# Calculated values of mean nearest-neighbour distance and electron affinity for films that contain germanium

The table below gives the mean nearest-neighbour distance and electron affinity for 8 films that contain germanium. All values were obtained from PBE calculations carried out in the unnamed code.

```
crystal            crystal structure    film  mean nearest-neighbour distance (Å)  electron affinity (eV)
LaSiGe(100)                    I-4m2   4.3 Å                                 2.67                    3.01
CaSiGe(11-20)                    R3m   9.8 Å                                 2.62                    3.13
K2Au2GeSe4(001)                 Fddd  11.8 Å                                 2.66                    3.44
GeSn2Te2Se(11-20)               P3m1   8.7 Å                                 2.80                    3.99
BaLi2GeS4(100)                 I-42m  16.7 Å                                 2.42                    4.02
SiGe2Pb3C6(10-10)               P31m   5.2 Å                                 1.89                    4.35
ZnGeN2(11-20)                    R3m   4.8 Å                                 1.84                    5.01
Ge3N4(0001)                   P6_3/m   4.7 Å                                 1.80                    5.71
```

The mean nearest-neighbour distance ranges from 1.80 Å for Ge3N4(0001) to 2.80 Å for GeSn2Te2Se(11-20). For the majority of entries, a crystal whose electron affinity is larger than that of another has a smaller mean nearest-neighbour distance. This trend is not without exceptions. GeSn2Te2Se(11-20) has a larger electron affinity than CaSiGe(11-20) (3.99 eV against 3.13 eV), yet its mean nearest-neighbour distance is larger (2.80 Å against 2.62 Å).